Table of surface energy, work function and density of states near the Fermi level for films that contain indium

I ran PBEsol calculations in GPAW 26.7.0 for 16 films that contain indium. The table gives their surface energy, work function and density of states near the Fermi level.

| crystal | crystal structure | film | surface energy (J/m²) | work function (eV) | DOS within 0.2 eV of the Fermi level (states/eV per atom) |
|---|---|---|---|---|---|
| AlIn2P3(10-10) | P-3m1 | 13.0 Å | 0.8 | 4.624 | 0.26 |
| In2AsP(11-20) | R-3m | 3.9 Å | 0.6 | 4.690 | 0.31 |
| In2Bi(11-20) | P6_3/mmc | 8.1 Å | 0.4 | 3.782 | 0.33 |
| InAu2Sb(100) | Pmmn | 6.5 Å | 0.8 | 4.612 | 0.34 |
| MgIn2Sb(010) | Cm | 10.3 Å | 0.5 | 4.185 | 0.42 |
| ZnIn2(101) | I4/mcm | 8.4 Å | 0.6 | 4.070 | 0.42 |
| InCd(110) | P4/nmm | 8.9 Å | 0.6 | 4.099 | 0.42 |
| LaIn3(111) | Cu3Au type | 5.4 Å | 0.8 | 3.466 | 0.53 |
| InNi2Sb(010) | Pmn2_1 | 18.3 Å | 1.3 | 4.163 | 0.53 |
| GaInPt(110) | half-Heusler | 6.5 Å | 1.1 | 4.476 | 0.61 |
| InP(110) | rock salt | 5.8 Å | 0.9 | 4.697 | 0.64 |
| In2WMoAs2(100) | C2/m | 14.0 Å | 0.8 | 4.173 | 0.66 |
| CaIn(100) | I4/mmm | 7.3 Å | 0.9 | 3.931 | 0.77 |
| Zr2InCo2(100) | P4/mbm | 7.1 Å | 2.0 | 3.599 | 0.79 |
| Y2In(11-20) | P6_3/mmc | 8.0 Å | 1.1 | 3.635 | 1.30 |
| Sc3In(111) | Cu3Au type | 7.7 Å | 1.3 | 3.810 | 1.64 |

Crystals with a higher surface energy mostly have a higher density of states near the Fermi level as well. It is a tendency, not a strict rule. Compare AlIn2P3(10-10) with MgIn2Sb(010). AlIn2P3(10-10) has the higher surface energy of the two, 0.8 J/m² against 0.5 J/m². Its density of states near the Fermi level is still lower, 0.26 states/eV per atom against 0.42 states/eV per atom. For density of states near the Fermi level, Sc3In(111) is at the top with 1.64 states/eV per atom. AlIn2P3(10-10) is at the bottom with 0.26 states/eV per atom.